## Shear modulus and volume per atom across crystals that contain carbon, as calculated

The shear modulus and volume per atom shown for these 7 crystals that contain carbon are calculated values, obtained with PBEsol in VASP.

| crystal | shear modulus (GPa) | volume per atom (Å³) |
|---|---|---|
| Al2CS (P-4m2) | 66.44 | 15.18 |
| AlIn2Si3C3N3 (P31m) | 113.09 | 11.79 |
| Ta6CN2 (P-31m) | 144.95 | 13.28 |
| Mo3PC2 (R32) | 186.13 | 11.58 |
| Hf3C2N (P-3m1) | 203.91 | 11.95 |
| TaNbVC3 (I4mm) | 216.20 | 10.38 |
| GeC3 (P-4m2) | 234.72 | 8.51 |

As a rule, though not without exceptions, the shear modulus is lower where the volume per atom is larger. The rule does not hold for every pair. Ta6CN2 has a larger volume per atom than AlIn2Si3C3N3 (13.28 Å³ against 11.79 Å³), yet a higher shear modulus (144.95 GPa against 113.09 GPa). No other crystal in the table reaches the volume per atom of Al2CS, 15.18 Å³, and none falls below that of GeC3, 8.51 Å³. Compare AlIn2Si3C3N3 and Hf3C2N: nearly equal in volume per atom (11.79 Å³ and 11.95 Å³), they differ clearly in shear modulus (113.09 GPa and 203.91 GPa).